## Memo on minimum direct gaps of crystals that contain zirconium

The table below lists the minimum direct gaps of 14 crystals that contain zirconium, which I calculated with r2SCAN in VASP 6.6.1. The geometries come from an earlier relaxation with PBE. The mean atomic mass in the table is not a calculated result. It follows directly from the chemical formula.

| crystal | structure | mean atomic mass (u) | minimum direct gap (eV) |
|---|---|---|---|
| PbZrO3 | P4mm | 69.3 | 3.07 |
| ZrHfPb2O6 | R3m | 78.0 | 3.50 |
| ZrHfO4 | Pban | 55.6 | 4.89 |
| BaSr2Zr3O9 | P-3m1 | 48.7 | 3.99 |
| RbZr2BiO6 | P4/mmm | 57.3 | 2.96 |
| ZrGeO4 | Cmmm | 38.0 | 1.85 |
| ZrHfGeSnO8 | I-4 | 49.1 | 4.01 |
| ZrTiSn2O6 | Pmm2 | 47.3 | 1.95 |
| ZrHf3O8 | P-42m | 62.9 | 5.02 |
| BaZrSnPbO6 | F-43m | 65.0 | 3.62 |
| ZrHf2SiS8 | Cm | 61.1 | 1.46 |
| ZrHf3O8 | I-42m | 62.9 | 5.05 |
| SrZr2PbO6 | Cm | 57.3 | 4.12 |
| BaCaZr2O6 | P4mm | 45.6 | 3.88 |

Within this table, the minimum direct gap does not follow the mean atomic mass in either direction. ZrHf3O8 (I-42m) has the largest minimum direct gap in the table, at 5.05 eV, and ZrHf2SiS8 the smallest minimum direct gap, at 1.46 eV.